Comparison of densities of states near the Fermi level across crystals of three elements

For 8 crystals of three elements, the densities of states near the Fermi level were calculated with PBE, using Quantum ESPRESSO, and the results are collected in the following table. Before the values were computed, the structures were relaxed with PBEsol. No calculation is needed for the mean atomic mass, which is determined by the formula of each crystal.

| crystal | structure | DOS within 0.2 eV of the Fermi level (states/eV per atom) | mean atomic mass (u) |
|---|---|---|---|
| Nb6InTl | Pm-3 | 1.49 | 109.58 |
| Nb6AlIn | Pm-3 | 1.41 | 87.40 |
| Cr2AlAs | P2_1 | 0.86 | 51.47 |
| YPd2Si2 | I4/mmm | 0.48 | 71.58 |
| NbPF | Cmmm | 0.45 | 47.63 |
| TiAl3O6 | R3 | 0.44 | 22.48 |
| Al3CoCu | I4mm | 0.39 | 40.69 |
| Ga2CO | P3m1 | 0.12 | 41.86 |

If the crystals are compared pairwise, the one with the higher density of states near the Fermi level mostly also has the higher mean atomic mass. Exceptions do occur. For TiAl3O6, a density of states near the Fermi level of 0.44 states/eV per atom is found together with a mean atomic mass of 22.48 u, and for Ga2CO, a density of states near the Fermi level of 0.12 states/eV per atom together with a mean atomic mass of 41.86 u. Thus TiAl3O6 has the higher density of states near the Fermi level, but its mean atomic mass is lower.

The density of states near the Fermi level ranges from 0.12 states/eV per atom for Ga2CO to 1.49 states/eV per atom for Nb6InTl. For the 3 crystals that contain niobium, the density of states near the Fermi level averages 1.12 states/eV per atom. The remaining crystals average 0.46 states/eV per atom.